Crystals that contain scandium: calculated band gap and effective electron mass

We calculate the band gap and effective electron mass of 8 crystals that contain scandium with WC, using FLEUR, and collect the results in the table below. All calculations use geometries relaxed beforehand with r2SCAN. Unlike the other columns, the mean atomic mass comes from the chemical formula, not from a calculation.

| crystal | band gap (eV) | electron mass (mₑ) | mean atomic mass (u) |
|---|---|---|---|
| BaScGeF (P4/nmm) | 0.578 | 2.341 | 68.5 |
| ScNiP (half-Heusler) | 0.589 | 1.129 | 44.9 |
| ScNiAs (half-Heusler) | 0.476 | 1.040 | 59.5 |
| ScInN2 (Pmmn) | 1.694 | 0.803 | 46.9 |
| Sc2AlAg3O6 (C2/m) | 1.864 | 0.540 | 44.7 |
| Sc5InN6 (C2/m) | 0.367 | 0.265 | 35.3 |
| ScInN2 (R3m) | 1.194 | 0.192 | 46.9 |
| ScInN2 (P4/mmm) | 0.447 | 0.099 | 46.9 |

In this table the band gap does not follow the effective electron mass in any clear way. The band gap ranges from 0.367 eV for Sc5InN6 up to 1.864 eV for Sc2AlAg3O6.